### Densities: crystals that contain chlorine

This table holds calculated densities for 6 crystals that contain chlorine. The method is PBEsol, and the program is the unnamed code. Mean atomic mass is given for reference. It is determined by the formula, not computed.

| crystal | density (g/cm³) | mean atomic mass (u) |
|---|---|---|
| CuCl (R3m) | 4.440 | 49.5 |
| CdCl2 (R-3m) | 3.874 | 61.1 |
| Rb2SnCl6 (Fm-3m) | 3.237 | 55.8 |
| InCl3 (ReO3 type) | 2.889 | 55.3 |
| NaCl (P6_3/mmc) | 1.805 | 29.2 |
| Na3Cl (P4/mmm) | 1.504 | 26.1 |

Crystals with a higher density mostly have a higher mean atomic mass too. CuCl and Rb2SnCl6 go against this. CuCl has the higher density, 4.440 g/cm³ to 3.237 g/cm³, while its mean atomic mass of 49.5 u is lower than the 55.8 u of Rb2SnCl6. Heavier atoms would raise the density of Rb2SnCl6, but they are spread out more, 28.6 Å³ per atom against 18.5 Å³ for CuCl. Since density is mean atomic mass over volume per atom, Rb2SnCl6 ends up the less dense crystal.